## Calculated band gap, longitudinal speed of sound, formation energy and density for crystals with the wurtzite structure

Let's start with the table. It holds the band gap, longitudinal speed of sound, formation energy and density of 11 crystals with the wurtzite structure, all computed with LDA in CP2K 2026.2.

```
crystal  band gap (eV)  longitudinal speed of sound (km/s)  formation energy (eV/atom)  density (g/cm³)
SnC              2.116                               6.368                      0.8255             7.13
InSb             0.000                               3.599                     −0.1017             5.82
InN              0.000                               5.599                     −0.2055             7.00
InP              0.567                               4.869                     −0.2153             4.86
SiC              2.189                              12.231                     −0.2513             3.30
GaAs             0.424                               4.977                     −0.3199             5.41
CuO              0.000                               5.603                     −0.6045             6.13
AlP              1.847                               7.955                     −0.6335             2.40
BN               5.039                              16.173                     −1.6243             3.57
ZnO              0.731                               6.007                     −1.6441             5.87
AlN              4.583                              10.561                     −1.7854             3.35
```

In general, a larger band gap comes with a higher longitudinal speed of sound in this table, with some exceptions. InP and CuO go against the trend. InP has the larger band gap of the two (0.567 eV versus 0.000 eV), but its longitudinal speed of sound of 4.869 km/s is lower than the 5.603 km/s we get for CuO. One thing to remember about LDA is that its volumes are usually slightly too small and its densities slightly too high.